Values of minimum direct gap and effective hole mass in crystals that contain zinc

For 13 crystals that contain zinc I have put together the minimum direct gap and effective hole mass below. None of these numbers are measured. They come from LDA calculations run in CP2K.

| crystal | minimum direct gap (eV) | hole mass (mₑ) |
|---|---|---|
| Zn4Te3S (Cm) | 0.60 | 0.23 |
| Zn2SiGeAs4 (Pc) | 0.74 | 0.14 |
| Zn5HgS6 (P3m1) | 0.91 | 0.48 |
| Zn5TeSe4 (I-4m2) | 0.98 | 0.21 |
| CaZn2P2 (P-3m1) | 0.99 | 0.20 |
| ZnSn5O6 (P4mm) | 1.01 | 1.25 |
| Zn3CdSeS3 (P3m1) | 1.24 | 0.31 |
| MgZn3Se4 (P3m1) | 1.34 | 0.27 |
| ZnSn3O4 (P4mm) | 1.46 | 0.87 |
| Zn2CdS3 (I-4m2) | 1.48 | 0.31 |
| Zn2SeS (Cm) | 1.57 | 0.32 |
| ZnCd2SnO4 (Pmm2) | 1.58 | 3.96 |
| ZnCO3 (R-3c) | 4.62 | 1.59 |

- ZnCO3 has the largest minimum direct gap in the table, at 4.62 eV. The smallest minimum direct gap belongs to Zn4Te3S, at 0.60 eV.
- On the whole, the effective hole mass goes up with the minimum direct gap: where the minimum direct gap is larger, the effective hole mass is mostly larger too.
- Compare MgZn3Se4 with Zn5HgS6: the minimum direct gap is 1.34 eV for MgZn3Se4 and 0.91 eV for Zn5HgS6, so MgZn3Se4 has the larger minimum direct gap. Even so, its effective hole mass of 0.27 mₑ is smaller than the 0.48 mₑ of Zn5HgS6.
- The same kind of exception shows up for Zn2CdS3 and ZnSn5O6. Going by minimum direct gap, Zn2CdS3 is ahead with 1.48 eV to 1.01 eV, and still its effective hole mass of 0.31 mₑ is smaller than the 1.25 mₑ we get for ZnSn5O6.
- The minimum direct gap is almost identical for Zn2SeS and ZnCd2SnO4, at 1.57 eV and 1.58 eV. Their effective hole mass is not: 0.32 mₑ for Zn2SeS and 3.96 mₑ for ZnCd2SnO4.